# Calculated elastic constant C44 and effective hole mass for crystals of space group R3

For 8 crystals of space group R3 I give here the elastic constant C44 and effective hole mass. The values come from my own calculations with PBEsol, run in the unnamed code.

```
crystal    C44 (GPa)  hole mass (mₑ)
ScAl2InO6         97             2.0
Li7NbO6           76             1.2
MgZnSi2O6         65             2.2
MgZnGe2O6         56             2.2
Si13Ge            55             0.2
MgZnSn2O6         49             2.0
Ga7As6P           40             0.1
NaLiTa2O6         22             2.4
```

Knowing the elastic constant C44 of a crystal in this table tells little about its effective hole mass.